What follows is a table of 16 crystals that contain oxygen. The volume per atom, band gap on the k-point mesh and maximum atomic spin moment in it were calculated at the PBE+U level with VASP 6.6.1. Zero stands for any gap under 0.1 eV. Only the mean atomic mass is not a result of the calculations, since it is just the formula weight divided by the number of atoms.

```
crystal,structure,volume per atom (Å³),mean atomic mass (u),gap on the k-point mesh (eV),max. spin moment of an atom (μB)
Mn2Ni2Ir2O9,P-3c1,10.86,50,0.0,4.3
Sr3FeRuO7,I4mm,13.54,44,0.0,4.2
Na3Mn2Ag2O6,P-31m,13.16,38,0.0,3.8
Ba3MnRuO7,I4mm,14.67,57,0.0,3.7
Rb3LiMnO4,C2/c,18.85,42,0.0,3.8
TiNiBiO5,P-1,13.97,49,0.1,1.4
MnCd2O4,I4_1/acd,11.86,49,0.2,3.1
CoAuPO4,Cmcm,11.79,50,0.3,2.8
CoNiCu2O4,C2/c,10.05,39,0.3,2.6
MnFeSb2O6,C2/c,12.98,45,0.6,4.3
SrCr2Co2O8,R-3,12.25,34,0.7,3.1
Li2V3FeO8,Cmc2_1,10.39,25,1.2,4.3
Rb2Co2O3F2,Cm,18.97,42,1.3,2.9
NiAgPO4,Pnma,11.36,37,1.8,1.8
V2MnO6,C2/c,14.97,28,2.0,4.6
Li3Co3OF7,Cm,11.17,25,2.8,2.8
```

There is a general tendency for the band gap on the k-point mesh to be smaller when the mean atomic mass is higher, but it is a tendency, not a strict rule. Compare CoAuPO4 with Na3Mn2Ag2O6. Although CoAuPO4 has the higher mean atomic mass, 50 u against 38 u, its band gap on the k-point mesh of 0.3 eV is larger than that of Na3Mn2Ag2O6, 0.0 eV.

A further case is MnCd2O4 against Rb3LiMnO4. With 49 u against 42 u, MnCd2O4 has the higher mean atomic mass, but its band gap on the k-point mesh is larger: 0.2 eV against 0.0 eV. Splitting the table helps here: 3 crystals contain lithium, with a mean band gap on the k-point mesh of 1.3 eV, while the others average 0.6 eV.